Calculated values of the net spin moment per atom and mean nearest-neighbour distance for 12 crystals of four elements are summarized below. The calculations used PBEsol as implemented in SIESTA 5.4.2.

```
crystal     structure  net moment per atom (μB)  mean nearest-neighbour distance (Å)
FeRuBi2O6        C2/m                       0.5                                2.029
CoPdPtRu         Pmmm                       0.6                                2.650
Sr2Mn2SiGe       Pmm2                       1.3                                2.746
Li2CoNiO4        Imma                       0.1                                1.949
FeCoNiPt         Pmmm                       1.4                                2.546
Sr2MnAlO6      P4/mmm                       0.2                                2.025
SrCaCo8Sn4       I422                       0.7                                2.532
FeCoNiPd         Pmmm                       1.4                                2.526
MnNiPdPt         Pmmm                       1.2                                2.635
Sc2Co2SiSn       Fmm2                       0.0                                2.519
FeCuP2O7           C2                       0.5                                1.631
InNi2SbO6          R3                       0.0                                2.022
```

The largest mean nearest-neighbour distance in the table belongs to Sr2Mn2SiGe (2.746 Å), and the smallest to FeCuP2O7 (1.631 Å). The mean nearest-neighbour distance and the net spin moment per atom broadly rise together: a larger mean nearest-neighbour distance usually goes with a larger net spin moment per atom.

An example that departs from the trend is CoPdPtRu. Its mean nearest-neighbour distance of 2.650 Å lies above the 2.526 Å of FeCoNiPd, yet its net spin moment per atom is smaller: 0.6 μB against 1.4 μB. Sc2Co2SiSn and FeCuP2O7 also depart from the trend. Although Sc2Co2SiSn has the larger mean nearest-neighbour distance of the two, 2.519 Å compared with 1.631 Å, its net spin moment per atom is smaller, 0.0 μB against 0.5 μB. FeCoNiPt and SrCaCo8Sn4 have nearly the same mean nearest-neighbour distance, 2.546 Å and 2.532 Å, but clearly different net spin moments per atom, 1.4 μB and 0.7 μB.